# Calculated band gaps of crystals of space group C2/m that contain selenium

Using VASP at the HSE06 level, we obtain the band gaps of 15 crystals of space group C2/m that contain selenium, listed in the table. We first relax all structures with r2SCAN and then run the calculations on them. We compute the mean atomic mass from the formula rather than from the simulations.

```
crystal       band gap (eV)  mean atomic mass (u)
CaMgSe2                 3.0                 55.58
Mg2ZnCdSe2S2            1.5                 56.06
Ge8Se5S3                0.2                 67.00
Mg2ZnCdSe4              1.3                 67.79
NbCuSe3                 0.4                 78.67
RuSe4                   0.0                 83.39
Cd8Se5S3                0.6                 86.89
BaSe3                   0.0                 93.56
Sn6Te2SeS3              0.0                 95.22
TaNbSe5                 0.0                 95.53
ZrPtSn2Se8              0.7                 96.29
OsSe4                   0.0                101.22
Pb10SeS9                0.9                121.98
Pb8Se5S3                0.9                134.29
Pb4Te2SeS               1.0                149.38
```

For these crystals, knowing the band gap tells us little about the mean atomic mass. Grouping the 3 crystals that contain magnesium gives a mean band gap of 1.9 eV. Outside this group the mean is 0.4 eV.